# Computed maximum atomic spin moment and density of states near the Fermi level, films with (111) faces that contain nickel

Calculations with LDA (VWN) in FLEUR gave the maximum atomic spin moment and density of states near the Fermi level shown below for 6 films with (111) faces that contain nickel. Structures: relaxed in advance with PBE, not with the method used for these values.

| crystal | crystal structure | film | max. spin moment of an atom (μB) | DOS within 0.2 eV of the Fermi level (states/eV per atom) |
|---|---|---|---|---|
| Ni(111) | fcc | 10.2 Å | 0.68 | 1.881 |
| Co5Ni2(111) | – | 14 Å, Ni at the surface | 1.72 | 1.287 |
| Fe5Co6Ni9(111) | – | 10 Å, Co at the surface | 2.83 | 1.044 |
| Fe5Ni9Pt6(111) | – | 10 Å, Pt at the surface | 2.90 | 0.864 |
| FeNi3(111) | – | 10 Å, Ni at the surface | 2.91 | 0.927 |
| Fe5Ni9Pd6(111) | – | 10 Å, Pd at the surface | 2.96 | 0.853 |

The maximum atomic spin moment is largest for Fe5Ni9Pd6(111), at 2.96 μB, and smallest for Ni(111), at 0.68 μB. Sorting by maximum atomic spin moment shows a tendency: a larger maximum atomic spin moment is usually paired with a lower density of states near the Fermi level. FeNi3(111) departs from the tendency relative to Fe5Ni9Pt6(111): a larger maximum atomic spin moment (2.91 μB against 2.90 μB) with a higher density of states near the Fermi level (0.927 states/eV per atom against 0.864 states/eV per atom).